# Worked example: maximum zone-centre phonon frequency without LO shift and mean nearest-neighbour distance of crystals that contain silicon

Below you will find 12 crystals that contain silicon, together with their maximum zone-centre phonon frequency without LO shift and mean nearest-neighbour distance. These numbers were calculated using tblite 0.8.0 and GFN1-xTB. Unlike the other columns, the mean atomic mass is simply worked out from the formula of each crystal.

```
crystal    structure  max. phonon at Γ, no LO shift (cm⁻¹)  mean nearest-neighbour distance (Å)  mean atomic mass (u)
HfSi4GeN8         Pm                                984.38                                 1.77                 33.97
Si5SnN8        F-43m                                831.65                                 1.88                 26.51
NbSi4C5         P3m1                                807.95                                 1.94                 26.53
SiGe            Pmma                                432.98                                 2.45                 50.36
Si4Ge7Sn          Cm                                420.26                                 2.46                 61.62
SiGe5          P-62m                                370.64                                 2.48                 65.21
Si3GeSn2       I-4m2                                369.88                                 2.53                 65.72
Si2Ge3Sn3       Pmm2                                362.73                                 2.54                 78.77
Si2GeSn        P-4m2                                351.31                                 2.50                 61.88
Si3Ge5Sn2        R3m                                347.99                                 2.47                 68.48
CoSi2       fluorite                                336.84                                 2.37                 38.37
SiSn3           P3m1                                336.26                                 2.66                 96.05
```

The highest maximum zone-centre phonon frequency without LO shift in this table is that of HfSi4GeN8, 984.38 cm⁻¹, while the lowest is that of SiSn3, 336.26 cm⁻¹. As a rule, crystals with a higher mean atomic mass have a lower maximum zone-centre phonon frequency without LO shift, though there are exceptions. Not every pair follows this. The maximum zone-centre phonon frequency without LO shift of SiGe5 (370.64 cm⁻¹) is higher than that of CoSi2 (336.84 cm⁻¹), even though SiGe5 has a higher mean atomic mass, 65.21 u against 38.37 u.